## Distance to the site's neighbours, maximum gap near the Fermi level and change in volume per atom in point defects in crystals that contain mercury, calculated values

This table covers 14 point defects in crystals that contain mercury. It shows the distance to the site's neighbours, maximum gap near the Fermi level and change in volume per atom of each. The values were computed with LDA, using CP2K.

```
crystal      crystal structure                                                                defect  mean distance to neighbours (Å)  max. gap near the Fermi level (eV)  change in volume (%)
CdHg2Te3                  Imm2                                            Bi-doped, cell of 30 atoms                           3.0192                                0.30                   2.4
Cu2HgSiSe4                 I-4                                             B-doped, cell of 32 atoms                           2.0876                                0.24                  -2.5
Cd2HgTe3                  P3m1                                             P-doped, cell of 24 atoms                           2.4775                                0.20                  -3.0
MgZn3Hg2Te6                 Cm                                                              16.7% As                           2.5219                                0.24                  -4.1
Cu2HgGeS4                I-42m                                            Zn-doped, cell of 32 atoms                           2.3530                                0.21                  -1.7
Zn3HgTe4                  Amm2                                                              12.5% Sb                           2.6117                                0.40                  -0.7
HgCN2                   P2_1/c                                            Zn-doped, cell of 32 atoms                           1.9642                                1.77                  -1.9
ZnHgS2                      Cm                                            Br-doped, cell of 36 atoms                           2.7865                                0.31                   2.9
Zn3HgS4                     Pm                       8.33% Al, +2% biaxial strain in the (010) plane                           2.3053                                0.68                   0.6
CaHgSO                  P6_3mc                     12.5% F, +1.6% biaxial strain in the (0001) plane                           2.4998                                0.64                   0.8
Cd2HgS3                   Imm2  In-doped, −0.75% biaxial strain in the (001) plane, cell of 30 atoms                           2.4897                                0.23                   0.9
Na4HgP2                   R-3m                                            Se-doped, cell of 28 atoms                           2.5196                                0.72                  -0.4
MgHgS2                     R3m  Al-doped, +1.5% biaxial strain in the (0001) plane, cell of 28 atoms                           2.2730                                0.69                  -0.8
Cd4Hg2SeS5                P3m1                                            Al-doped, cell of 36 atoms                           2.3618                                0.30                  -0.6
```

In this table, the maximum gap near the Fermi level and the change in volume per atom show no clear relation. The maximum gap near the Fermi level ranges from 0.20 eV to 1.77 eV. The low end is P-doped Cd2HgTe3. The high end is Zn-doped HgCN2.